## Volume per atom and density for a set of crystals of space group P-4m2

Listed below are the calculated volume per atom and density of 14 crystals of space group P-4m2. The calculations were done with PBE in VASP. The mean atomic mass is given for reference. It depends only on the formula and was not computed.

```
crystal,volume per atom (Å³),mean atomic mass (u),density (g/cm³)
HfWSi3,19.63,89.32,7.6
Nb2PdSe4,19.22,86.87,7.5
B2BiAs,17.19,76.38,7.4
Sn3Te,29.20,120.93,6.9
Al3Pt,17.66,69.01,6.5
ScNb2O3,13.24,46.46,5.8
Ge2TeO3,16.29,53.48,5.5
Zr3Si2F,17.93,58.14,5.4
Ga4SbAs3,25.28,78.18,5.1
MgZn5O6,12.34,37.27,5.0
Be3Se2O,13.44,33.50,4.1
Mg3TeSe2,29.08,59.74,3.4
MgBe2SeS2,17.84,30.90,2.9
P,26.84,30.97,1.9
```

The density is highest for HfWSi3 (7.6 g/cm³) and lowest for P (1.9 g/cm³). In most cases, a higher density goes together with a higher mean atomic mass. ScNb2O3 is an exception to this trend: its density is higher than that of Ga4SbAs3 (5.8 g/cm³ against 5.1 g/cm³), yet its mean atomic mass is lower (46.46 u against 78.18 u). The atoms of Ga4SbAs3 are heavier on average, yet it is less dense than ScNb2O3. They occupy more space (25.28 Å³ against 13.24 Å³ per atom), and density is mean atomic mass over volume per atom. If the table is split into the 3 crystals that contain magnesium and the others, the mean density is 3.8 g/cm³ for the first group and 5.8 g/cm³ for the second. Although the density of Ga4SbAs3 (5.1 g/cm³) is close to that of MgZn5O6 (5.0 g/cm³), the two differ clearly in mean atomic mass, with 78.18 u and 37.27 u. With PBE, volumes tend to come out slightly larger than measured, which makes the densities slightly too low.